**Work function, maximum atomic spin moment and density of states near the Fermi level of films that contain iron**

This table holds work function, maximum atomic spin moment and density of states near the Fermi level for 7 films that contain iron, all calculated in GPAW 26.7.0 at the PBEsol level.

| crystal | crystal structure | film | work function (eV) | max. spin moment of an atom (μB) | DOS within 0.2 eV of the Fermi level (states/eV per atom) |
|---|---|---|---|---|---|
| MnFe2Co(110) | P4mm | 5.9 Å | 4.907 | 2.9 | 1.32 |
| MnFe2(10-10) | P-3m1 | 6.8 Å | 4.193 | 3.0 | 1.24 |
| Fe3Ni(110) | Fm-3m | 6.0 Å | 4.918 | 2.8 | 1.06 |
| Fe3Ge2(11-20) | P-6m2 | 5.9 Å | 4.793 | 2.1 | 0.99 |
| MnFeNi2(001) | – | 8 Å, Mn at the surface | 4.119 | 3.5 | 0.91 |
| AlFe2Ni3(110) | – | 10 Å, Al at the surface | 4.631 | 2.5 | 0.70 |
| MgFe2O3(001) | I4/mmm | 19.3 Å | 3.329 | 3.5 | 0.46 |

Crystals with a larger maximum atomic spin moment mostly have a smaller work function. Compare MnFe2Co(110) and AlFe2Ni3(110): maximum atomic spin moment is 2.9 μB and 2.5 μB, work function is 4.907 eV and 4.631 eV. So MnFe2Co(110) has the larger maximum atomic spin moment but the larger work function. Comparing Fe3Ni(110) with Fe3Ge2(11-20) gives a further exception. With 2.8 μB, the maximum atomic spin moment of Fe3Ni(110) is larger than the 2.1 μB of Fe3Ge2(11-20), but the work function of Fe3Ni(110) is larger: 4.918 eV versus 4.793 eV.